Here we look at 9 sheets that contain niobium. Their work function and density of states near the Fermi level were calculated in the unnamed plane-wave code with r2SCAN, and the table below shows the results. The crystal structures used here had been relaxed beforehand with PBE+D3(BJ).

<table>
<tr><th>crystal</th><th>form</th><th>work function (eV)</th><th>DOS within 0.2 eV of the Fermi level (states/eV per atom)</th></tr>
<tr><td>NbCoTe2</td><td>2 layers</td><td>4.54</td><td>0.7</td></tr>
<tr><td>NbWTe4</td><td>4 layers</td><td>5.04</td><td>0.5</td></tr>
<tr><td>NbS2</td><td>5 layers</td><td>5.49</td><td>0.5</td></tr>
<tr><td>NbMoSe4</td><td>4 layers</td><td>5.69</td><td>0.5</td></tr>
<tr><td>NbSeS</td><td>single layer</td><td>5.92</td><td>0.7</td></tr>
<tr><td>NbWMo2S8</td><td>2 layers</td><td>6.02</td><td>0.3</td></tr>
<tr><td>NbWS4</td><td>4 layers</td><td>6.13</td><td>0.4</td></tr>
<tr><td>NbMoS4</td><td>2 layers</td><td>6.23</td><td>0.5</td></tr>
<tr><td>NbO2</td><td>2 layers</td><td>7.22</td><td>0.7</td></tr>
</table>

The work function is largest for NbO2, at 7.22 eV, and smallest for NbCoTe2, at 4.54 eV. The work function and the density of states near the Fermi level do not appear to be related in any clear way for these crystals.